Below are the gap between filled and empty levels and substitution energy of 8 scandium-doped crystals, all computed with PBE using VASP.

```
crystal     crystal structure                      defect  gap between filled and empty levels (eV)  substitution energy (eV)
AlInO3                    R32  Sc-doped, cell of 40 atoms                                       2.6                     -4.95
InAlN2                   P3m1  Sc-doped, cell of 36 atoms                                       1.2                     -3.62
Al2Ga3InN6              P-4m2  Sc-doped, cell of 48 atoms                                       1.6                     -3.49
YPtSb            half-Heusler  Sc-doped, cell of 24 atoms                                       0.2                      0.24
La2O3                    Ia-3  Sc-doped, cell of 40 atoms                                       3.4                      0.54
ZrSiC2                   P3m1  Sc-doped, cell of 32 atoms                                       0.0                      0.81
TiGeO4                   Cmmm  Sc-doped, cell of 24 atoms                                       0.0                      1.18
ZrO2                 P4_2/nmc  Sc-doped, cell of 24 atoms                                       0.0                      2.66
```

Where the gap between filled and empty levels is larger, the substitution energy is usually lower. Sc-doped La2O3 goes against this: its gap between filled and empty levels is larger than that of Sc-doped InAlN2 (3.4 eV against 1.2 eV), yet its substitution energy is higher (0.54 eV against -3.62 eV).

The energies given are for neutral defects whose atoms are exchanged with the pure elements.